Calculated density and volume per atom are given here for 7 crystals that contain lithium. The method is PBE, and the program is VASP 6.6.1. The mean atomic mass is taken from the formula, not from the calculations.

| crystal | structure | density (g/cm³) | volume per atom (Å³) | mean atomic mass (u) |
|---|---|---|---|---|
| LiTa3 | Cu3Au type | 13.25 | 17.23 | 137.4 |
| Li3GeN | R3m | 2.85 | 12.51 | 21.5 |
| LiH | P4_2/mmc | 0.64 | 10.25 | 4.0 |
| LiF2 | Pmn2_1 | 2.33 | 10.70 | 15.0 |
| Li3Ta | P6_3/mmc | 5.29 | 15.83 | 50.4 |
| LiPb2 | P6/mmm | 7.83 | 29.78 | 140.4 |
| LiBe | NiAs type | 1.28 | 10.31 | 8.0 |

Every crystal keeps its place when the table is sorted by the volume per atom instead of the mean atomic mass. At 29.78 Å³, LiPb2 has the largest volume per atom in the table. At the other end stands LiH, with 10.25 Å³.